**Calculated band gap and mean nearest-neighbour distance of crystals of space group P-4m2**

The following table collects band gap and mean nearest-neighbour distance for 20 crystals of space group P-4m2. These are calculated values, obtained with LAK using VASP. The mean atomic mass follows from the formula alone, so it is not among the calculated results.

| crystal | band gap (eV) | mean atomic mass (u) | mean nearest-neighbour distance (Å) |
|---|---|---|---|
| GaAs3N4 | 0.00 | 43.81 | 2.009 |
| Nb2WMoO10 | 0.00 | 44.69 | 1.800 |
| In2SbAs | 0.00 | 106.58 | 2.769 |
| ZnPbP2 | 0.00 | 83.63 | 2.487 |
| NbW7 | 0.00 | 172.47 | 2.624 |
| InAsN2 | 0.00 | 54.44 | 2.131 |
| CuInS2 | 0.49 | 60.62 | 2.400 |
| Ga3InAs4 | 0.65 | 77.96 | 2.528 |
| Si3Sn | 0.75 | 50.74 | 2.459 |
| Zn3CdO4 | 0.80 | 46.57 | 2.034 |
| GaInAsP | 1.02 | 72.61 | 2.515 |
| YGaN2 | 1.06 | 46.66 | 2.094 |
| Si7Ge | 1.11 | 33.65 | 2.375 |
| ZnSnP2 | 1.18 | 61.51 | 2.450 |
| GaInP2 | 1.64 | 61.62 | 2.456 |
| Ga2AsP | 1.71 | 61.34 | 2.427 |
| LaNbO4 | 1.83 | 49.30 | 2.181 |
| MgZnTe2 | 2.18 | 86.22 | 2.738 |
| AlInP2 | 2.31 | 50.94 | 2.443 |
| ScTaO4 | 3.21 | 48.32 | 2.026 |

The mean nearest-neighbour distance of In2SbAs, 2.769 Å, is the largest in the table, while that of Nb2WMoO10, 1.800 Å, is the smallest. Crystals with a higher mean atomic mass tend to have a larger mean nearest-neighbour distance as well. ScTaO4 and Si7Ge are one example that goes against this tendency. ScTaO4 has the higher mean atomic mass (48.32 u against 33.65 u), but its mean nearest-neighbour distance is smaller: 2.026 Å against 2.375 Å.